### Memo on formation energy, band gap and mean nearest-neighbour distance of crystals that contain gallium

I ran WC calculations in GPAW for 12 crystals that contain gallium and collected their formation energy, band gap and mean nearest-neighbour distance in the table below. Whether all of these crystals can actually be made is not something these calculations show. Some of them exist only on paper.

| crystal | formation energy (eV/atom) | band gap (eV) | mean nearest-neighbour distance (Å) |
|---|---|---|---|
| ScGaO3 (R-3c) | −2.60 | 3.77 | 1.9861 |
| ScAlGa2N4 (P3m1) | −1.01 | 2.44 | 1.9587 |
| AlGaPN (I2_12_12_1) | −0.60 | 1.71 | 2.0545 |
| GaInCdSe4 (P222) | −0.55 | 0.82 | 2.4928 |
| Ga2TeSeS (Cc) | −0.52 | 1.68 | 2.3966 |
| GaPSe2S2 (C2) | −0.34 | 1.45 | 2.1605 |
| Al3Ga3Sb2As3P (P31m) | −0.30 | 0.89 | 2.4564 |
| AlGaB2P4 (P-42m) | −0.23 | 0.58 | 2.1108 |
| Ga3InSbP3 (R3m) | −0.22 | 0.27 | 2.4485 |
| GaIn2Sb3 (Imm2) | −0.09 | 0.00 | 2.7063 |
| GaCu7 (Fm-3m) | −0.06 | 0.00 | 2.5611 |
| AlGa (Cmcm) | 0.12 | 0.00 | 2.7270 |

No crystal in the table exceeds AlGa in mean nearest-neighbour distance (2.7270 Å), and none falls below ScAlGa2N4 (1.9587 Å). Sorting the table by band gap puts most crystals in roughly the reverse order by mean nearest-neighbour distance, so a larger band gap usually means a smaller mean nearest-neighbour distance. An example against the trend: GaInCdSe4 has a larger band gap than Ga3InSbP3, 0.82 eV compared with 0.27 eV, and still a larger mean nearest-neighbour distance, 2.4928 Å compared with 2.4485 Å.